We consider 8 crystals of four elements. Their transverse speed of sound, longitudinal speed of sound and mean nearest-neighbour distance were computed in Quantum ESPRESSO at the PBEsol level and are listed below.

| crystal | structure | transverse speed of sound (km/s) | longitudinal speed of sound (km/s) | mean nearest-neighbour distance (Å) |
|---|---|---|---|---|
| K2Li2TeS | Imma | 2.2 | 3.8 | 2.817 |
| ZrHfNi4Si4 | Cmmm | 3.4 | 6.3 | 2.369 |
| Cs2NaScCl6 | Fm-3m | 2.0 | 3.5 | 2.739 |
| Al2GaBSb4 | Pmm2 | 2.6 | 4.6 | 2.536 |
| Al2Ga2InP5 | I-4m2 | 3.5 | 6.2 | 2.382 |
| SrTiAl2O6 | P4/mmm | 5.1 | 8.7 | 1.961 |
| K3LaY2Te6 | C2/m | 1.9 | 3.3 | 3.175 |
| Li2MgZnAs2 | P-4m2 | 3.2 | 5.3 | 2.596 |

At the top of the range lies K3LaY2Te6, with a mean nearest-neighbour distance of 3.175 Å. At the bottom lies SrTiAl2O6, with 1.961 Å. Crystals with a higher longitudinal speed of sound tend to have a smaller mean nearest-neighbour distance. The rule is not strict. Compare K2Li2TeS and Cs2NaScCl6. The longitudinal speed of sound of K2Li2TeS is higher, at 3.8 km/s against 3.5 km/s. Yet its mean nearest-neighbour distance is larger: 2.817 Å against 2.739 Å.